# A table of mean nearest-neighbour distance and formation energy for crystals that contain silicon

The values in the table below are the mean nearest-neighbour distance and formation energy of 8 crystals that contain silicon, calculated with PET-OMAD-S using UPET.

```
crystal            mean nearest-neighbour distance (Å)  formation energy (eV/atom)
SiC (I-4m2)                                     1.8220                      0.3801
Si7Ge4SnC4 (P3m1)                               2.1025                      0.2423
Si7Sn3 (I-4m2)                                  2.4606                      0.1060
MgGa2SiAs4 (Ama2)                               2.4043                     -0.2514
HfNbSi2 (Pmmn)                                  2.6210                     -0.5054
ZrTi2VSi4 (Pmm2)                                2.5597                     -0.5332
HfTiSi2 (Cmmm)                                  2.6104                     -0.5457
ZrHfTi2Si8 (Cm)                                 2.5243                     -0.6844
```

Of all the crystals in the table, SiC has the highest formation energy, at 0.3801 eV/atom, while ZrHfTi2Si8 has the lowest, at -0.6844 eV/atom. The mean nearest-neighbour distance tends to move opposite to the formation energy, in the sense that crystals whose formation energy is higher mostly have a smaller mean nearest-neighbour distance.

An example that does not follow the pattern is HfNbSi2, whose formation energy of -0.5054 eV/atom exceeds the -0.6844 eV/atom of ZrHfTi2Si8, while the mean nearest-neighbour distance of HfNbSi2 (2.6210 Å) is larger than that of ZrHfTi2Si8 (2.5243 Å). The 3 crystals that contain titanium have a mean formation energy of -0.5878 eV/atom, while the others average -0.0057 eV/atom.